**Degree of spin polarisation near the Fermi level, density of states near the Fermi level and Fermi velocity in a set of crystals of space group I4/mmm**

Calculations with PBE, run in SIESTA, provide the degree of spin polarisation near the Fermi level, density of states near the Fermi level and Fermi velocity of the 9 crystals of space group I4/mmm listed below. The atomic positions and cell shapes had been optimized beforehand with PBEsol. The mean atomic mass is obtained from the formula, not from the computational results.

| crystal | degree of spin polarisation (%) | DOS within 0.2 eV of the Fermi level (states/eV per atom) | mean atomic mass (u) | mean Fermi velocity (×10⁵ m/s) |
|---|---|---|---|---|
| Ni2Cu | 71.59 | 1.396 | 60.31 | 2.26 |
| Co2W | 38.36 | 1.242 | 100.57 | 2.87 |
| Ni2Pt | 70.11 | 1.564 | 104.16 | 2.88 |
| Fe2CoNi | 56.63 | 0.966 | 57.33 | 3.05 |
| TiAg3 | 19.05 | 0.744 | 92.87 | 3.06 |
| Fe2Pt | 70.02 | 0.886 | 102.26 | 3.40 |
| Fe2Pd | 61.13 | 0.803 | 72.70 | 3.54 |
| Fe2Ni | 33.92 | 0.751 | 56.79 | 3.79 |
| Fe2NiPt | 45.65 | 0.585 | 91.37 | 4.60 |

A higher density of states near the Fermi level is usually accompanied by a higher degree of spin polarisation near the Fermi level in this table. An exception is Co2W compared with Fe2Pd. Its density of states near the Fermi level is higher: 1.242 states/eV per atom versus 0.803 states/eV per atom. Its degree of spin polarisation near the Fermi level is lower: 38.36 % versus 61.13 %. A steady rise in the degree of spin polarisation near the Fermi level is seen down the group in the series Fe2Ni 33.92 %, Fe2Pd 61.13 %, Fe2Pt 70.02 %. The extremes of the degree of spin polarisation near the Fermi level in this set are Ni2Cu, at 71.59 %, and TiAg3, at 19.05 %, the former being the highest and the latter the lowest.